The following table gives the band gaps of 8 crystals of space group P3m1 that contain nitrogen, as calculated with PBE+SOC in SIESTA. Structural relaxation had been carried out separately, with PBE, prior to these calculations. Unlike the other columns, the mean atomic mass was derived from the formula of each crystal rather than calculated.

```
crystal,band gap (eV),mean atomic mass (u)
ScGaN2,2.067,35.7
GaSbN2,0.146,54.9
NbVN2,0.000,43.0
YGaN2,0.852,46.7
InAlN2,0.978,42.5
GaAlN2,2.757,31.2
AlBN2,4.190,16.5
ScAlN2,3.194,25.0
```

Crystals with a larger band gap generally had a lower mean atomic mass. An exception to this tendency was GaSbN2: its band gap was larger than that of NbVN2 (0.146 eV against 0.000 eV), yet its mean atomic mass was higher (54.9 u against 43.0 u).